This table holds the distance to the site's neighbours and change in volume per atom that I calculated for 8 point defects in crystals that contain phosphorus. The calculations were done with PET-OMat-S in UPET.

| crystal | crystal structure | defect | mean distance to neighbours (Å) | change in volume (%) |
|---|---|---|---|---|
| CdP2 | I4_122 | 25% Ag | 2.58 | −2.236 |
| AlGaInP3 | P3m1 | Ge-doped, cell of 24 atoms | 2.38 | −2.100 |
| Al6As5P | P3m1 | Be-doped, cell of 36 atoms | 2.30 | −1.387 |
| B3As2P | Imm2 | S-doped, cell of 30 atoms | 2.02 | −1.249 |
| GaInAsP | P3m1 | Cd-doped, cell of 32 atoms | 2.59 | −0.534 |
| K4ZnAsP | R3m | Rb-doped, cell of 28 atoms | 3.77 | 0.883 |
| Hf3Ru3As2P | P-6 | Sb-doped, cell of 27 atoms | 2.73 | 1.840 |
| GaIn4P5 | Imm2 | 10% Se | 2.74 | 1.927 |

Crystals with a larger change in volume per atom mostly have a larger distance to the site's neighbours as well. An exception is S-doped B3As2P: its change in volume per atom (−1.249 %) is larger than that of CdP2 with 25% Ag (−2.236 %), yet its distance to the site's neighbours (2.02 Å) is smaller than that of CdP2 with 25% Ag (2.58 Å). The largest value of distance to the site's neighbours in this set, 3.77 Å, is that of Rb-doped K4ZnAsP. The smallest, 2.02 Å, is that of S-doped B3As2P.